## Calculated effective hole mass, minimum optical phonon frequency and band gap of crystals of space group P3m1 that contain nitrogen

Below are calculated values of effective hole mass, minimum optical phonon frequency and band gap for 9 crystals of space group P3m1 that contain nitrogen. All calculations used PBEsol in the unnamed code.

| crystal | hole mass (mₑ) | min. optical phonon at Γ (cm⁻¹) | band gap (eV) |
|---|---|---|---|
| Al3InN4 | 0.736 | 94 | 1.40 |
| Y3ScGa4In4N12 | 0.696 | 85 | 1.24 |
| ScAl2InN4 | 0.581 | 75 | 1.56 |
| Ga3AlN4 | 0.530 | 106 | 2.28 |
| ZrCdN2 | 0.415 | 72 | 1.34 |
| TiZnN2 | 0.405 | 75 | 1.03 |
| ScAlIn4N6 | 0.327 | 48 | 0.69 |
| ScAlAsN | 0.300 | 135 | 0.79 |
| MgGeAsN | 0.184 | 124 | 0.88 |

Crystals with a larger band gap mostly have a larger effective hole mass as well. Compare Ga3AlN4 and Al3InN4. The band gap is 2.28 eV for Ga3AlN4 and 1.40 eV for Al3InN4, and the effective hole mass is 0.530 mₑ for Ga3AlN4 and 0.736 mₑ for Al3InN4. The crystal with the larger band gap thus has the smaller effective hole mass, against the tendency. The band gap is largest for Ga3AlN4, at 2.28 eV, and smallest for ScAlIn4N6, at 0.69 eV. These calculations do not show whether all of these crystals can be made. Some exist only on paper.